Calculated formation energy and Drude plasma energy of crystals that contain indium

Each row gives the calculated formation energy and Drude plasma energy of one of 9 crystals that contain indium (PBEsol, the unnamed code).

```
crystal   structure  formation energy (eV/atom)  Drude plasma energy (eV)
In4NiPd      P4/mmm                      −0.278                     7.310
InAu5           R32                      −0.095                     7.503
InNi2Cu      I4/mmm                      −0.089                     5.984
Li3In2         R-3m                      −0.334                     5.428
In5Sn            C2                       0.008                     8.954
Ti2InN          R3m                      −1.196                     3.239
In2Ni3Sn      P-6m2                      −0.264                     4.813
GaInSb2        C222                       0.000                     7.638
InCuAuSb       P3m1                      −0.117                     6.699
```

In most pairs of crystals, the one with the higher formation energy also has the higher Drude plasma energy. Compare InNi2Cu and In4NiPd: the formation energy is −0.089 eV/atom against −0.278 eV/atom, so higher for InNi2Cu, but the Drude plasma energy of InNi2Cu, 5.984 eV, is lower than the 7.310 eV of In4NiPd.